# Computed maximum zone-centre phonon frequency without LO shift, minimum optical phonon frequency, volume per atom and density of crystals of space group Immm

The maximum zone-centre phonon frequency without LO shift, minimum optical phonon frequency, volume per atom and density of 6 crystals of space group Immm were calculated with PBEsol in GPAW 26.7.0 and are gathered in the table that follows.

```
crystal  max. phonon at Γ, no LO shift (cm⁻¹)  min. optical phonon at Γ (cm⁻¹)  volume per atom (Å³)  density (g/cm³)
LiC                                    1888.2                            290.9                 11.57              1.4
Na2PtS2                                 352.6                             88.0                 19.72              5.1
NiRh2                                   234.1                            158.2                 12.63             11.6
ReW3                                    215.8                            104.9                 15.42             19.9
SnPb2S3                                 208.9                            -51.7                 24.88              7.0
AgAu2                                   142.5                             71.0                 17.04             16.3
```

Crystals with a higher minimum optical phonon frequency tend to have a smaller volume per atom, though the trend is not strict. Among the crystals that break the pattern are Na2PtS2 and AgAu2, where a higher minimum optical phonon frequency for Na2PtS2 (88.0 cm⁻¹ against 71.0 cm⁻¹) goes with a larger volume per atom (19.72 Å³ against 17.04 Å³). The largest volume per atom in the set belongs to SnPb2S3 (24.88 Å³), and the smallest belongs to LiC (11.57 Å³). Imaginary phonon frequencies are written as negative numbers in this table, and any such entry means that the structure is not stable in this form.